**Computed density and volume per atom for crystals that contain lead**

For 11 crystals that contain lead, the density and volume per atom were calculated in MACE 0.3.16 with MACE-MPA-0, and the table collects the results. The mean atomic mass was not a calculated result but followed from the formula. These calculations did not show whether all of these crystals can be made, and some exist only on paper.

```
crystal        structure  mean atomic mass (u)  density (g/cm³)  volume per atom (Å³)
GePb                 R3m                 139.9              7.2                  32.3
ZrHfSnPbO6         F-43m                  69.2              7.9                  14.5
Pb4Bi2O9           P-3m1                  92.7              9.0                  17.1
Ta2FeRuPb4O12     I4/mmm                  77.0              9.6                  13.3
Si2Sn3Pb3           P3m1                 129.2              6.4                  33.6
Co3NiSiPb           P3m1                  78.5              9.7                  13.4
SrHf2PbO6          I-42m                  74.8              8.8                  14.1
SiPbB2O6             R-3                  35.3              5.5                  10.6
Ga2HgPb2O6          R-3m                  77.3              7.3                  17.7
SrPbF4              R-3m                  61.8              5.9                  17.5
HfRu2PbO6         P4/mmm                  68.4              9.3                  12.2
```

As a tendency, crystals with a larger volume per atom also showed a higher mean atomic mass. SrPbF4 and Ta2FeRuPb4O12 went against this. SrPbF4 had the larger volume per atom, 17.5 Å³ against 13.3 Å³, but its mean atomic mass, 61.8 u, was lower than the 77.0 u of Ta2FeRuPb4O12. Another pair that did not follow the tendency was ZrHfSnPbO6 and Co3NiSiPb. ZrHfSnPbO6 had the larger volume per atom (14.5 Å³ versus 13.4 Å³), but its mean atomic mass was lower, at 69.2 u against 78.5 u. Taken as a group, the 7 crystals that contain oxygen averaged 14.2 Å³ in volume per atom, the remaining ones 24.2 Å³.